# Lattice parameter a and formation energy in a set of crystals of space group P3m1 that contain carbon

We calculated the lattice parameter a and formation energy of 8 crystals of space group P3m1 that contain carbon with rSCAN, using VASP 6.6.1. The table shows the results.

```
crystal      a (Å)  formation energy (eV/atom)
Si4Sn5C7    3.0097                      0.9291
Si5Ge3SnC3  3.2489                      0.2848
WSi3C4      3.0852                     -0.0379
WMoSiC      2.9785                     -0.0499
HfSiC2      3.3612                     -0.2040
NbCrCN      2.8707                     -0.3244
NbWCN       2.9221                     -0.4443
ZrHfCN      3.1721                     -0.9922
```

No clear connection between the formation energy and the lattice parameter a can be seen in this table. HfSiC2 has the largest lattice parameter a in the table, 3.3612 Å, and NbCrCN has the smallest, 2.8707 Å. Taking the 5 crystals that contain silicon separately, their mean lattice parameter a is 3.1367 Å, compared with 2.9883 Å for the remaining crystals.